The table lists the formation energy and maximum zone-centre phonon frequency without LO shift of 15 crystals that contain vanadium, as calculated with PBEsol in the unnamed plane-wave code. The mean atomic mass given in the table is derived from the formula, not from the calculations.

| crystal | structure | mean atomic mass (u) | formation energy (eV/atom) | max. phonon at Γ, no LO shift (cm⁻¹) |
|---|---|---|---|---|
| VBC2 | P6_3mc | 21 | 0.4180 | 786 |
| V5Al | Cmmm | 47 | -0.0958 | 390 |
| V7Co | I4/mmm | 52 | -0.1037 | 314 |
| V2MnFe | P4/mmm | 53 | -0.2519 | 344 |
| VRuSi4 | P4/mmm | 44 | -0.3179 | 424 |
| TaVGe | P4/nmm | 102 | -0.4219 | 336 |
| V3Al2WC2 | P3m1 | 52 | -0.4664 | 710 |
| ZrVC | R3m | 51 | -0.4778 | 620 |
| VMoSi4 | Cmmm | 43 | -0.5600 | 427 |
| K2TaVO6 | Fm-3m | 41 | -2.4533 | 867 |
| Ba2VMnO6 | P4/mmm | 48 | -2.5590 | 513 |
| MgVO3 | Cmcm | 25 | -2.5710 | 980 |
| ScVO4 | I4_1/a | 27 | -2.9288 | 822 |
| LaVO4 | I4_1/amd | 42 | -3.0877 | 870 |
| HfVF6 | Fm-3m | 43 | -3.2643 | 624 |

The maximum zone-centre phonon frequency without LO shift ranges from 314 cm⁻¹ for V7Co to 980 cm⁻¹ for MgVO3. Where the maximum zone-centre phonon frequency without LO shift is higher, the mean atomic mass is, as a rule, lower. Against this trend, the mean atomic mass of V3Al2WC2 (52 u) is higher than that of VRuSi4 (44 u), even though the maximum zone-centre phonon frequency without LO shift of V3Al2WC2 (710 cm⁻¹) is higher than that of VRuSi4 (424 cm⁻¹). Averaged over the 5 crystals that contain oxygen, the maximum zone-centre phonon frequency without LO shift is 810 cm⁻¹. For the other crystals the average is 498 cm⁻¹.